Point defects in crystals that contain gallium: defect formation energy, outward shift of the neighbours and gap between filled and empty levels

All of the numbers in the following table come from calculations with PBEsol, run in GPAW. They give the defect formation energy, outward shift of the neighbours and gap between filled and empty levels of 9 point defects in crystals that contain gallium.

<table>
<tr><th>crystal</th><th>crystal structure</th><th>defect</th><th>defect formation energy (eV)</th><th>mean outward shift of neighbours (Å)</th><th>gap between filled and empty levels (eV)</th></tr>
<tr><td>GaCuSeS</td><td>I2_12_12_1</td><td>Ga-on-S antisite, cell of 32 atoms</td><td>2.6</td><td>0.139</td><td>0.00</td></tr>
<tr><td>GaSe</td><td>–</td><td>Ga-on-Se antisite, sheet, cell of 32 atoms</td><td>4.1</td><td>0.035</td><td>0.29</td></tr>
<tr><td>AlGa2As3</td><td>Imm2</td><td>Ga-on-Al antisite, cell of 30 atoms</td><td>0.2</td><td>0.005</td><td>0.77</td></tr>
<tr><td>Ga2TeS2</td><td>I4_1md</td><td>Ga-on-Te antisite, cell of 30 atoms</td><td>2.2</td><td>-0.046</td><td>0.07</td></tr>
<tr><td>KGa3</td><td>I-4m2</td><td>K vacancy (16-fold site), cell of 23 atoms</td><td>0.9</td><td>-0.075</td><td>0.00</td></tr>
<tr><td>AlGa2InAs4</td><td>P3m1</td><td>As vacancy (next to 1 Al and 3 Ga), cell of 31 atoms</td><td>3.0</td><td>-0.131</td><td>0.00</td></tr>
<tr><td>Ga2CuAgSe4</td><td>I-4</td><td>Ag vacancy, cell of 31 atoms</td><td>0.5</td><td>-0.222</td><td>0.00</td></tr>
<tr><td>Ga8Se5S3</td><td>–</td><td>S vacancy (site 1 of 3), sheet, cell of 31 atoms</td><td>2.9</td><td>-0.224</td><td>0.71</td></tr>
<tr><td>Ga6TeSe5</td><td>–</td><td>Ga vacancy (next to 1 Ga, 2 Se and 1 Te), sheet, cell of 35 atoms</td><td>2.1</td><td>-0.268</td><td>0.10</td></tr>
</table>

Sorting the table by gap between filled and empty levels leaves the values of outward shift of the neighbours in no recognisable order, so the two appear unrelated in this set. All defects here are neutral, and their energies refer to atoms exchanged with the pure elements.